**Table of mean nearest-neighbour distance, Fermi velocity and maximum zone-centre phonon frequency without LO shift for crystals of space group P6/mmm**

For 6 crystals of space group P6/mmm, the mean nearest-neighbour distance, Fermi velocity and maximum zone-centre phonon frequency without LO shift were calculated with HSE06 using the unnamed code, and the results are collected in the following table.

| crystal | mean nearest-neighbour distance (Å) | mean Fermi velocity (×10⁵ m/s) | max. phonon at Γ, no LO shift (cm⁻¹) |
|---|---|---|---|
| Ti | 2.69 | 2.2 | 250.9 |
| Cu2Mo | 2.46 | 3.9 | 254.7 |
| BaGa2 | 2.92 | 4.0 | 187.0 |
| TiCu2 | 2.48 | 5.3 | 231.2 |
| TaCu2 | 2.51 | 6.7 | 242.4 |
| NbAu2 | 2.70 | 7.5 | 170.5 |

The largest mean nearest-neighbour distance in the table belongs to BaGa2 (2.92 Å), while Cu2Mo has the smallest (2.46 Å). In general, the mean nearest-neighbour distance is smaller where the maximum zone-centre phonon frequency without LO shift is higher, with some exceptions. Not every pair follows this rule. With 250.9 cm⁻¹ against 231.2 cm⁻¹, Ti has a higher maximum zone-centre phonon frequency without LO shift than TiCu2, but its mean nearest-neighbour distance is larger: 2.69 Å compared with 2.48 Å.